# Data brief: Fermi velocity and maximum atomic spin moment of crystals of the CsCl type

Below are Fermi velocity and maximum atomic spin moment of 9 crystals of the CsCl type. None of the values is measured. They were computed in VASP with r2SCAN.

| crystal | mean Fermi velocity (×10⁵ m/s) | max. spin moment of an atom (μB) |
|---|---|---|
| MnPd | 7.04 | 4.2 |
| CoSn | 6.43 | 1.1 |
| CoMo | 5.07 | 1.8 |
| MnGa | 4.92 | 3.5 |
| CoPt | 4.39 | 2.2 |
| BeCo | 3.74 | 0.5 |
| CoCu | 3.69 | 1.8 |
| LiGd | 3.68 | 7.2 |
| VRh | 3.28 | 1.6 |

- There is no clear pattern between the Fermi velocity and the maximum atomic spin moment in this data.
- MnPd has the highest Fermi velocity in the table: 7.04 ×10⁵ m/s. VRh has the lowest: 3.28 ×10⁵ m/s.
- BeCo and LiGd match closely in Fermi velocity (3.74 ×10⁵ m/s, 3.68 ×10⁵ m/s). They part clearly in maximum atomic spin moment (0.5 μB, 7.2 μB).